Computed outward shift of the neighbours, maximum shift of a host atom and defect formation energy for a set of indium vacancies in crystals that contain phosphorus

The following table collects outward shift of the neighbours, maximum shift of a host atom and defect formation energy for 11 indium vacancies in crystals that contain phosphorus. These are calculated values, obtained with PBE using VASP.

| crystal | crystal structure | defect | mean outward shift of neighbours (Å) | max. shift of a host atom (Å) | defect formation energy (eV) |
|---|---|---|---|---|---|
| Al3In3P2N4 | P3m1 | In vacancy (site 2 of 3), cell of 35 atoms | -0.405 | 0.61 | -0.56 |
| InBSbP | R3m | In vacancy, cell of 27 atoms | -0.337 | 0.37 | 2.03 |
| InP3 | R-3m | In vacancy, cell of 31 atoms | 0.080 | 0.17 | 2.45 |
| AlInAsP | R3m | In vacancy, cell of 27 atoms | -0.358 | 0.53 | 2.67 |
| Ga2In2As3P | R3m | In vacancy (next to 3 As and 1 P), cell of 31 atoms | -0.269 | 0.37 | 2.78 |
| Ga2In3As4P | R3m | In vacancy (next to 3 As and 1 P), cell of 29 atoms | -0.349 | 0.41 | 3.00 |
| In6As5P | P3m1 | In vacancy (site 1 of 6), cell of 35 atoms | -0.333 | 0.40 | 3.24 |
| Al3InP4 | P3m1 | In vacancy, cell of 31 atoms | -0.192 | 0.31 | 3.52 |
| In3AsP2 | I-4m2 | In vacancy (next to 4 P), cell of 29 atoms | -0.171 | 0.17 | 4.13 |
| Al2GaInP4 | P-42m | In vacancy, cell of 31 atoms | -0.152 | 0.15 | 4.15 |
| AlIn5P6 | P-4m2 | In vacancy (site 3 of 3), cell of 23 atoms | -0.105 | 0.11 | 4.21 |

Among the crystals in the table, the In vacancy in AlIn5P6 has the highest defect formation energy (4.21 eV), and the In vacancy in Al3In3P2N4 has the lowest defect formation energy (-0.56 eV). Crystals with a higher defect formation energy tend to have a smaller maximum shift of a host atom. We should not read too much into this tendency. For the In vacancy in In6As5P the defect formation energy is 3.24 eV and for the In vacancy in InP3 it is 2.45 eV, so the In vacancy in In6As5P has the higher defect formation energy. Its maximum shift of a host atom, however, is larger, at 0.40 Å against 0.17 Å. The tendency does not hold for the In vacancy in Ga2In3As4P and the In vacancy in InBSbP either. Of the two, the In vacancy in Ga2In3As4P has the higher defect formation energy, 3.00 eV against 2.03 eV for the In vacancy in InBSbP, while its maximum shift of a host atom, 0.41 Å, is larger than the 0.37 Å found for the In vacancy in InBSbP. Each defect is neutral, and its energy is calculated for an exchange of atoms with the pure elements.